I run PBE+D3 calculations in SIESTA for 8 crystals of three elements, and the table shows the resulting bulk modulus and minimum optical phonon frequency.

| crystal | bulk modulus (GPa) | min. optical phonon at Γ (cm⁻¹) |
|---|---|---|
| B2PN (Cm) | 186.46 | 279.71 |
| Al5As3P2 (R3m) | 75.75 | 55.18 |
| Al3As2P (Imm2) | 75.44 | 95.38 |
| Mg3AsP (Pmm2) | 53.45 | 107.14 |
| HgCdTe2 (P-4m2) | 51.17 | 23.03 |
| CsKF2 (P4/mmm) | 26.95 | 44.11 |
| Na6CdI8 (Fm-3m) | 15.54 | 44.50 |
| MgHgI4 (P-4m2) | 13.80 | 16.52 |

As a rule, though not a strict one, a crystal with a higher minimum optical phonon frequency also has a higher bulk modulus. Against this tendency, Mg3AsP has a higher minimum optical phonon frequency than Al5As3P2 (107.14 cm⁻¹ against 55.18 cm⁻¹) and yet a lower bulk modulus (53.45 GPa against 75.75 GPa). The crystals that contain phosphorus (4 of them) have a mean minimum optical phonon frequency of 134.35 cm⁻¹, the others one of 32.04 cm⁻¹. The minimum optical phonon frequency ranges from 16.52 cm⁻¹ for MgHgI4 up to 279.71 cm⁻¹ for B2PN.